Computed maximum gap near the Fermi level and substitution energy of germanium-doped crystals that contain oxygen

The table lists maximum gap near the Fermi level and substitution energy for 14 germanium-doped crystals that contain oxygen. I calculated all values with PBEsol in Quantum ESPRESSO.

```
crystal    crystal structure                      defect  max. gap near the Fermi level (eV)  substitution energy (eV)
AlGaAg2O4              P-3m1  Ge-doped, cell of 32 atoms                                0.68                     1.202
AlBiO3                   R3c  Ge-doped, cell of 40 atoms                                1.85                     1.245
ZnGa4CdO8              F-43m  Ge-doped, cell of 28 atoms                                1.70                     1.671
Zn2SiSnO6             P2_1/c  Ge-doped, cell of 40 atoms                                1.99                     2.958
Li2SiO3               Cmc2_1  Ge-doped, cell of 36 atoms                                4.70                     3.522
Si3SnO8                   C2  Ge-doped, cell of 24 atoms                                3.48                     3.728
RbMgBO3             P6_3/mmc  Ge-doped, cell of 36 atoms                                2.49                     3.980
Al2GaInO6                 Cm  Ge-doped, cell of 30 atoms                                2.05                     4.810
MgAlInO4                Imma  Ge-doped, cell of 28 atoms                                2.08                     4.836
AlGaO3                    Cm  Ge-doped, cell of 30 atoms                                2.49                     5.381
AlCuSi2O6               C2/c  Ge-doped, cell of 40 atoms                                1.31                     5.572
MgZnAl4O8              F-43m  Ge-doped, cell of 28 atoms                                2.98                     5.647
ScAlO3                   R3c  Ge-doped, cell of 40 atoms                                3.51                     5.779
Al3NO3                  R-3m  Ge-doped, cell of 28 atoms                                0.59                     8.776
```

The maximum gap near the Fermi level ranges from 0.59 eV for Ge-doped Al3NO3 to 4.70 eV for Ge-doped Li2SiO3. Sorting by substitution energy gives no clear order in the maximum gap near the Fermi level. Compare Ge-doped AlCuSi2O6 and Ge-doped MgZnAl4O8: substitution energy 5.572 eV and 5.647 eV, nearly equal. Maximum gap near the Fermi level 1.31 eV and 2.98 eV, clearly apart. Defect energies are for neutral defects, with atoms exchanged with the pure elements.